# Calculated values of change in volume per atom and distance to the site's neighbours for antimony-doped crystals

Using VASP, PBEsol calculations were carried out for 12 antimony-doped crystals. The table holds their calculated change in volume per atom and distance to the site's neighbours.

```
crystal    crystal structure                                                               defect  change in volume (%)  mean distance to neighbours (Å)
Ge3Sn3N8                Imm2                                           Sb-doped, cell of 28 atoms                  3.21                             2.12
TaN                  WC type                                           Sb-doped, cell of 36 atoms                  1.27                             2.37
ZnCo2S4               spinel                                           Sb-doped, cell of 28 atoms                  3.92                             2.52
Si11Sn                 P-4m2                                           Sb-doped, cell of 48 atoms                 -0.20                             2.58
Si2GeSn                  R3m                                           Sb-doped, cell of 28 atoms                 -0.08                             2.61
CdHg2S3                 P3m1                                           Sb-doped, cell of 24 atoms                  2.64                             2.66
Se                        C2  Sb-doped, +2% biaxial strain in the (11-20) plane, cell of 24 atoms                  1.33                             2.69
Cd4TeS3                 P3m1                                           Sb-doped, cell of 32 atoms                  1.64                             2.69
Cd3HgTe3S                 Pm                                           Sb-doped, cell of 32 atoms                 -0.26                             2.74
Cu2AuSn3            P6_3/mmc                                           Sb-doped, cell of 36 atoms                  0.28                             2.76
GeTe                     R3m                                           Sb-doped, cell of 32 atoms                 -1.36                             2.90
SnPbTe2               P4/mmm                                           Sb-doped, cell of 32 atoms                 -0.76                             3.11
```

The largest distance to the site's neighbours in the table belonged to Sb-doped SnPbTe2 (3.11 Å), the smallest to Sb-doped Ge3Sn3N8 (2.12 Å). In general, the distance to the site's neighbours was smaller where the change in volume per atom was larger. Sb-doped Se (change in volume per atom 1.33 %, distance to the site's neighbours 2.69 Å) and Sb-doped Si11Sn (change in volume per atom -0.20 %, distance to the site's neighbours 2.58 Å) did not fit: the crystal with the larger change in volume per atom had the larger distance to the site's neighbours. Sb-doped CdHg2S3 and Sb-doped TaN formed a further exception. Sb-doped CdHg2S3 had the larger change in volume per atom (2.64 % against 1.27 %), yet its distance to the site's neighbours was larger (2.66 Å against 2.37 Å). The mean distance to the site's neighbours was 2.86 Å for the 4 crystals that contain tellurium and 2.54 Å for all other entries.